**Table of band gap, ionisation energy and electron affinity for films that contain sulfur**

The table lists band gap, ionisation energy and electron affinity for 9 films that contain sulfur, calculated with PBEsol in GPAW 26.7.0. Prior to these calculations, all structures were relaxed with PBE.

| crystal | crystal structure | film | band gap (eV) | ionisation energy (eV) | electron affinity (eV) |
|---|---|---|---|---|---|
| PtS(101) | P4_2/mmc | 15.3 Å | 0.251 | 5.472 | 5.2 |
| Ge3SO5(001) | – | 11 Å, S at the surface | 1.590 | 6.648 | 5.1 |
| Cd3Te2S(10-10) | – | 12 Å, S at the surface | 0.945 | 5.670 | 4.7 |
| Cd2Hg2SeS3(11-20) | P3m1 | 6.4 Å | 1.578 | 5.949 | 4.4 |
| Cd2TeS(11-20) | R3m | 6.7 Å | 1.447 | 5.581 | 4.1 |
| SiS2(110) | I-42d | 12.0 Å | 2.450 | 6.445 | 4.0 |
| ZnSO4(100) | I-4 | 10.0 Å | 4.274 | 8.067 | 3.8 |
| PbS(001) | rock salt | 6.0 Å | 1.590 | 4.554 | 3.0 |
| CaBe2CS(11-20) | P3m1 | 5.1 Å | 1.233 | 3.386 | 2.2 |

The largest band gap in the table belongs to ZnSO4(100) (4.274 eV), the smallest to PtS(101) (0.251 eV). In general, where the ionisation energy is higher, the band gap is larger too. Compare Cd3Te2S(10-10) (ionisation energy 5.670 eV, band gap 0.945 eV) with PbS(001) (ionisation energy 4.554 eV, band gap 1.590 eV). Here the crystal with the higher ionisation energy has the smaller band gap.